**Data brief on crystals that contain gallium: Poisson's ratio, transverse speed of sound and minimum optical phonon frequency**

Below are the Poisson's ratio, transverse speed of sound and minimum optical phonon frequency of 15 crystals that contain gallium, each calculated with PET-OMAD-S using UPET 0.3.1.

| crystal | structure | Poisson's ratio | transverse speed of sound (km/s) | min. optical phonon at Γ (cm⁻¹) |
|---|---|---|---|---|
| Ga2In2AsN3 | R3m | 0.3420 | 2.50 | 48 |
| GaInAg2Te4 | Fmm2 | 0.3279 | 1.72 | 40 |
| Li2Ga5 | P4/mbm | 0.3221 | 1.92 | 44 |
| AlGa5Bi6 | P3m1 | 0.3007 | 1.58 | 19 |
| YSc2GaN4 | R3m | 0.2947 | 4.05 | 90 |
| GaInAs2 | P-4m2 | 0.2840 | 2.31 | 53 |
| Ga2InP3 | P3m1 | 0.2823 | 2.89 | 50 |
| Ga3InSb4 | R3m | 0.2805 | 2.05 | 29 |
| Al3Ga3InAs7 | Cm | 0.2709 | 2.70 | 46 |
| Ga2HgSe4 | I-4 | 0.2657 | 1.78 | 48 |
| Ga2InBAs4 | Pm | 0.2639 | 2.67 | 35 |
| Sc2ZnGa | P4/mmm | 0.2617 | 2.95 | 60 |
| Ga2CS | P3m1 | 0.2417 | 3.40 | 104 |
| BaMgGa3 | I-4m2 | 0.2372 | 2.24 | 65 |
| GaInS3 | Cc | 0.2257 | 2.09 | 53 |

- The highest minimum optical phonon frequency in the table belongs to Ga2CS, at 104 cm⁻¹, and the lowest to AlGa5Bi6, at 19 cm⁻¹.
- On the whole, the minimum optical phonon frequency follows the transverse speed of sound: a higher transverse speed of sound mostly comes with a higher minimum optical phonon frequency.
- I note an exception in Al3Ga3InAs7 and GaInS3. The transverse speed of sound is 2.70 km/s for Al3Ga3InAs7 and 2.09 km/s for GaInS3, and the minimum optical phonon frequency is 46 cm⁻¹ and 53 cm⁻¹, so the minimum optical phonon frequency of Al3Ga3InAs7 is lower.